The defect formation energy and outward shift of the neighbours of 8 calcium vacancies were calculated with PBE by means of VASP. The values are reported in the table below.

| crystal | crystal structure | defect | defect formation energy (eV) | mean outward shift of neighbours (Å) |
|---|---|---|---|---|
| CaCN2 | R-3m | Ca vacancy, cell of 31 atoms | 7.7 | 0.257 |
| Ca3PCl3 | Pm-3m | Ca vacancy, cell of 27 atoms | 5.1 | 0.105 |
| CaS | R-3m | Ca vacancy, +1.2% biaxial strain in the (111) plane, cell of 31 atoms | 7.2 | 0.094 |
| CaTe | rock salt | Ca vacancy, cell of 31 atoms | 1.9 | 0.038 |
| CaAg | Cmcm | Ca vacancy, cell of 23 atoms | 1.9 | 0.033 |
| CaPt2 | cubic Laves | Ca vacancy, cell of 23 atoms | 2.3 | -0.047 |
| CaZn2Sb2 | P-3m1 | Ca vacancy, cell of 29 atoms | 2.8 | -0.095 |
| CaZrIn3Sn3 | P4mm | Ca vacancy, cell of 31 atoms | 1.5 | -0.105 |

The values of the defect formation energy extend from 1.5 eV, obtained for the Ca vacancy in CaZrIn3Sn3, up to 7.7 eV, obtained for the Ca vacancy in CaCN2. The defect formation energy tends to be higher where the outward shift of the neighbours is larger. The tendency does not hold for the Ca vacancy in CaTe and the Ca vacancy in CaZn2Sb2. Here the Ca vacancy in CaTe has the larger outward shift of the neighbours (0.038 Å, against -0.095 Å for the Ca vacancy in CaZn2Sb2), but its defect formation energy, 1.9 eV, is lower than the 2.8 eV found for the Ca vacancy in CaZn2Sb2. All defects are taken to be neutral. Their energies are given for atoms exchanged with the pure elements.